**Results for crystals that contain arsenic: estimated Vickers hardness and mean nearest-neighbour distance**

For 8 crystals that contain arsenic, I calculated the estimated Vickers hardness and mean nearest-neighbour distance with MACE-MPA-0 in MACE 0.3.16, and the results are in the table below.

| crystal | structure | estimated Vickers hardness (GPa) | mean nearest-neighbour distance (Å) |
|---|---|---|---|
| AlGa5Sb3As3 | P3m1 | 4.17 | 2.54 |
| AlIn4AsP4 | Imm2 | 4.51 | 2.54 |
| Al3InSbAs3 | Cm | 4.21 | 2.52 |
| AlGa2SbAs2 | I-4m2 | 4.40 | 2.52 |
| Al2GaIn3As4P2 | C2 | 4.28 | 2.50 |
| Al4AsP3 | Cm | 6.44 | 2.38 |
| AlB3Sb2As2 | Pm | 5.46 | 2.22 |
| Al3AsPN | P3m1 | 5.08 | 2.16 |

- Where the estimated Vickers hardness is higher, the mean nearest-neighbour distance tends to be smaller.
- AlIn4AsP4 doesn't follow this. Its estimated Vickers hardness is higher than that of Al3InSbAs3 (4.51 GPa against 4.21 GPa), yet its mean nearest-neighbour distance, 2.54 Å, is larger than the 2.52 Å of Al3InSbAs3.
- Comparing Al4AsP3 with Al3AsPN also breaks the pattern. With 6.44 GPa, Al4AsP3 has the higher estimated Vickers hardness of the two (against 5.08 GPa for Al3AsPN), while its mean nearest-neighbour distance of 2.38 Å is larger than the 2.16 Å of Al3AsPN.